We report the work function and density of states near the Fermi level of 16 films that contain tungsten. All values were obtained from r2SCAN calculations performed with GPAW. Prior to these calculations, all structures had been relaxed using PBE.

| crystal | crystal structure | film | work function (eV) | DOS within 0.2 eV of the Fermi level (states/eV per atom) |
|---|---|---|---|---|
| TiTa2W3(100) | P2/m | 11.2 Å | 3.79 | 1.11 |
| W2Mo3(100) | C2/m | 19.4 Å | 4.10 | 0.62 |
| NbWSi4(010) | – | 12 Å, Si at the surface | 4.37 | 0.38 |
| TiGa6W(010) | C2/m | 7.6 Å | 4.44 | 0.57 |
| WMo3Si8(010) | Immm | 3.9 Å | 4.53 | 1.07 |
| WB(001) | Cmcm | 7.8 Å | 4.56 | 0.57 |
| NbW(010) | Cmmm | 4.6 Å | 4.61 | 1.19 |
| WMoSi4(100) | C2/m | 15.8 Å | 4.61 | 0.22 |
| W2MoSi6(110) | C2/m | 8.5 Å | 4.64 | 0.33 |
| WMo(010) | Cmmm | 18.0 Å | 4.74 | 0.59 |
| WP2(100) | C2/m | 11.2 Å | 4.76 | 0.43 |
| TaW(110) | CsCl type | 9.2 Å | 4.83 | 0.81 |
| W3SbP2(100) | – | 9 Å, Sb at the surface | 4.84 | 0.57 |
| WSiGe(100) | – | 8 Å, Ge at the surface | 4.93 | 0.52 |
| WSiAs(001) | – | 8 Å, As at the surface | 4.98 | 0.71 |
| W3Si4As2(001) | – | 12 Å, As at the surface | 5.05 | 0.63 |

Within this table, no clear relation between the density of states near the Fermi level and the work function is apparent. Among the crystals considered, W3Si4As2(001) has the largest work function (5.05 eV), while TiTa2W3(100) has the smallest (3.79 eV).